The table lists the band gap, formation energy and volume per atom of 9 crystals of space group R3m that contain nitrogen, all calculated with TPSS in VASP.

```
crystal,band gap (eV),formation energy (eV/atom),volume per atom (Å³)
Sc2AlGaN4,0.754,-1.3109,10.3
Sc2AlInN4,1.015,-1.2083,11.1
ZrHf2CN,0.000,-1.1622,14.7
HfSi4GeN8,1.579,-0.8142,9.5
Al2PN,0.000,-0.7083,15.1
YInN2,0.611,-0.6815,17.2
InAlN2,0.672,-0.5647,13.1
Si4GePbN8,0.943,-0.2975,9.8
InBN2,0.653,0.1920,10.7
```

Sorting the table by band gap shows the volume per atom decreasing for the most part. Sc2AlInN4 and Sc2AlGaN4 do not fit the pattern. With 1.015 eV, Sc2AlInN4 has a larger band gap than Sc2AlGaN4 with 0.754 eV, yet the volume per atom of Sc2AlInN4 (11.1 Å³) is larger than that of Sc2AlGaN4 (10.3 Å³).